Calculated phonon-limited resistivity at 300 K and product of resistivity and mean free path across crystals of space group Fm-3m

We run the unnamed code with r2SCAN on 13 crystals of space group Fm-3m and report their calculated phonon-limited resistivity at 300 K and product of resistivity and mean free path in the table.

```
crystal  resistivity from phonons at 300 K (μΩ cm)  resistivity × mean free path (×10⁻¹⁶ Ω m²)
CaMg3                                           12                                      15.163
Nb3W                                            11                                       4.907
TaNb3                                           18                                       4.150
TiMo3                                            9                                       6.432
NbMo3                                            6                                       6.957
Nb3Mo                                           12                                       4.928
Ta3W                                            10                                       5.069
SrMg3                                           23                                      17.019
TaMo3                                            6                                       7.442
YMg3                                            14                                      15.449
LaMg3                                           20                                      17.454
Nb3Ru                                           10                                       9.686
V3W                                             15                                       4.278
```

In this table, the phonon-limited resistivity at 300 K and the product of resistivity and mean free path show no clear relation. The phonon-limited resistivity at 300 K drops at every step of the series V3W 15 μΩ cm, Nb3W 11 μΩ cm, Ta3W 10 μΩ cm.